Point defects in crystals that contain hafnium: maximum atomic spin moment and distance to the site's neighbours

Calculated values (PBEsol, the unnamed code) of the maximum atomic spin moment and distance to the site's neighbours for 9 point defects in crystals that contain hafnium follow.

```
crystal    crystal structure                      defect  max. spin moment of an atom (μB)  mean distance to neighbours (Å)
HfO2                P4_2/nmc                      25% Co                               3.0                           1.8181
HfCoPt6               P4/mmm  Au-doped, cell of 32 atoms                               2.2                           2.7985
Hf3N4                  I-43d  Cr-doped, cell of 28 atoms                               1.8                           2.2722
ZrHfTi2N4              I-4m2   V-doped, cell of 32 atoms                               0.9                           2.1754
Sr2Hf3O8                C2/m   P-doped, cell of 26 atoms                               0.5                           2.6007
HfCoNiSi2              I-4m2  As-doped, cell of 25 atoms                               0.4                           2.3006
HfGe2N4                   Cc   C-doped, cell of 28 atoms                               0.3                           1.9549
Hf2TiO6                 C222                      25% Ag                               0.2                           1.9379
ZrHf3O8                 Pmm2  Bi-doped, cell of 24 atoms                               0.1                           2.1903
```

Sorting by distance to the site's neighbours gives no recognisable order in maximum atomic spin moment. Cr-doped Hf3N4 (distance to the site's neighbours 2.2722 Å) and As-doped HfCoNiSi2 (distance to the site's neighbours 2.3006 Å) are close in distance to the site's neighbours but differ clearly in maximum atomic spin moment, 1.8 μB against 0.4 μB. Of all entries, HfO2 with 25% Co has the largest maximum atomic spin moment, at 3.0 μB, and Bi-doped ZrHf3O8 the smallest, at 0.1 μB.